A table of point defects in crystals that contain oxygen with their gap between filled and empty levels and maximum atomic spin moment

We calculated the gap between filled and empty levels and maximum atomic spin moment for 8 point defects in crystals that contain oxygen with AM05 in Quantum ESPRESSO 7.5. The results are given in the table. We took the crystal structures as previously relaxed with PBEsol.

| crystal | crystal structure | defect | gap between filled and empty levels (eV) | max. spin moment of an atom (μB) |
|---|---|---|---|---|
| Na3SbO3 | I-43m | Sb vacancy, cell of 27 atoms | 0.000 | 0.675 |
| GeSnO4 | Pmn2_1 | Sn vacancy, cell of 23 atoms | 0.000 | 0.575 |
| AlGa3O6 | R3 | Ga vacancy (site 2 of 3), cell of 39 atoms | 0.000 | 0.373 |
| ScGa2InO6 | R3 | 16.7% N | 0.027 | 0.567 |
| ZrHf3O8 | Pmm2 | 3.12% N | 0.189 | 0.463 |
| Ba2SrTi3O9 | Amm2 | 5.56% N | 0.272 | 0.522 |
| Ba2MgB2O6 | R-3m | 25% Si | 0.425 | 0.066 |
| CsBe2BO3F2 | R32 | Cs interstitial, cell of 37 atoms | 1.181 | 0.105 |

On the whole, the gap between filled and empty levels was smaller where the maximum atomic spin moment was larger. For ScGa2InO6 with 16.7% N compared with the Ga vacancy in AlGa3O6, the tendency was reversed. The maximum atomic spin moment was 0.567 μB against 0.373 μB, while the gap between filled and empty levels was 0.027 eV against 0.000 eV, so ScGa2InO6 with 16.7% N had the larger maximum atomic spin moment and still the larger gap between filled and empty levels.